The following table gives calculated values for 8 crystals of space group P-4m2: the formation energy and mean nearest-neighbour distance, obtained with MACE-MPA-0 in MACE 0.3.16. Of the listed quantities, the mean atomic mass is the one that does not depend on the calculations, since the formula determines it.

```
crystal      formation energy (eV/atom)  mean atomic mass (u)  mean nearest-neighbour distance (Å)
TaAlO4                            -2.90                    45                                1.912
ZnCuO2                            -1.01                    40                                1.986
NbGe3O8                           -1.82                    37                                1.887
HfPbO4                            -2.26                    75                                2.112
Mn3Fe3Sn2N2                       -0.11                    60                                2.104
Ga6BiSbAs4                        -0.23                    87                                2.542
Sc2Ni3Ru3C2                       -0.30                    59                                2.131
Hg2TeS                            -0.14                   140                                2.703
```

Crystals with a higher mean atomic mass tend to have a larger mean nearest-neighbour distance as well, though not without exception. The trend does not hold for TaAlO4 and ZnCuO2. Although TaAlO4 has the higher mean atomic mass, 45 u compared with 40 u, its mean nearest-neighbour distance of 1.912 Å is smaller than that of ZnCuO2, 1.986 Å. No crystal in the table has a mean nearest-neighbour distance above that of Hg2TeS, which is 2.703 Å, and none has one below that of NbGe3O8, which is 1.887 Å.

Some of these crystals exist only on paper, and calculations like these do not show which of them can be made.